# Band gap and volume per atom of crystals of space group C2/m that contain oxygen from calculation

All values of band gap and volume per atom in the table refer to 11 crystals of space group C2/m that contain oxygen and were computed with SIESTA at the WC level.

```
crystal    band gap (eV)  volume per atom (Å³)
VW3O8                0.0                10.674
Ba4TiSnO8            2.8                15.745
MnCuO2               0.0                11.294
TiO                  0.0                10.536
LuGaO3               3.0                12.066
Mg2TiGeO6            2.3                 9.579
Si3SnO8              2.9                 8.954
Mn3Hg2O8             0.6                11.443
Mg2Mn3O8             0.8                10.097
In2O3                0.6                13.445
NbO2                 0.0                13.414
```

The volume per atom does not follow the band gap in any evident way across this set.